Point defects in crystals that contain sulfur compared by defect formation energy, outward shift of the neighbours and maximum shift of a host atom

Calculations with r2SCAN+D3(BJ) in the unnamed plane-wave code supplied the defect formation energy, outward shift of the neighbours and maximum shift of a host atom for the 9 point defects in crystals that contain sulfur listed here.

| crystal | crystal structure | defect | defect formation energy (eV) | mean outward shift of neighbours (Å) | max. shift of a host atom (Å) |
|---|---|---|---|---|---|
| Zr3PtTe4S4 | Pm | Pt-on-Zr antisite (site 1 of 3), cell of 24 atoms | 3.671 | 0.03 | 0.4 |
| WMoS4 | P-3m1 | W vacancy, cell of 47 atoms | 6.637 | 0.02 | 0.1 |
| TiNbS4 | P-6m2 | Nb vacancy, cell of 23 atoms | 6.188 | 0.07 | 0.1 |
| W3MoTe4S4 | Pm | S vacancy (site 4 of 4), cell of 23 atoms | 3.639 | -0.01 | 0.1 |
| Hf2TeSe2S | Pm | Se-on-S antisite, cell of 24 atoms | 0.481 | 0.02 | 0.0 |
| Zr2Hf3Se7S3 | P3m1 | Zr vacancy (site 1 of 2), cell of 59 atoms | 6.427 | 0.01 | 0.9 |
| WMo2S6 | – | Mo-on-W antisite, sheet, cell of 36 atoms | -0.186 | 0.00 | 0.0 |
| MgZnCd2S4 | P3m1 | S vacancy (next to 1 Mg and 3 Zn), cell of 31 atoms | 4.496 | -0.06 | 0.8 |
| Nb2SeS3 | P3m1 | Se vacancy (site 2 of 2), cell of 35 atoms | 2.140 | 0.19 | 0.6 |

The outward shift of the neighbours does not appear to follow the defect formation energy in any recognisable way here.